Listed below are the lattice parameter a, formation energy and density of 10 crystals of space group Ima2 that contain silicon. All values were calculated with r2SCAN in VASP 6.6.1.

```
crystal,a (Å),formation energy (eV/atom),density (g/cm³)
SiGeO4,5.3883,-2.3563,2.3
SnSiO4,5.5284,-2.1637,2.5
HfSiO4,5.5393,-3.2422,3.0
ZnSiN2,5.3521,-0.5505,4.3
ZrRuSi,7.3959,-1.0057,7.7
TiTaSi,4.9928,-0.6852,9.1
ZrTaSi,5.1763,-0.6772,9.5
TaNbSi,5.0716,-0.6178,10.3
HfTaSi,5.1261,-0.6850,12.5
TaWSi,5.0037,-0.3636,14.3
```

Crystals with a higher formation energy tend to have a higher density. ZnSiN2 runs against this tendency: its formation energy is higher than that of HfTaSi (-0.5505 eV/atom vs. -0.6850 eV/atom), but its density is lower (4.3 g/cm³ vs. 12.5 g/cm³).

Averaged over the 3 crystals that contain oxygen, the formation energy is -2.5874 eV/atom. The remaining crystals average -0.6550 eV/atom. The formation energy is highest for TaWSi (-0.3636 eV/atom) and lowest for HfSiO4 (-3.2422 eV/atom). The formation energy does not follow one direction along TiTaSi -0.6852 eV/atom, ZrTaSi -0.6772 eV/atom, HfTaSi -0.6850 eV/atom, in which one element moves down its group.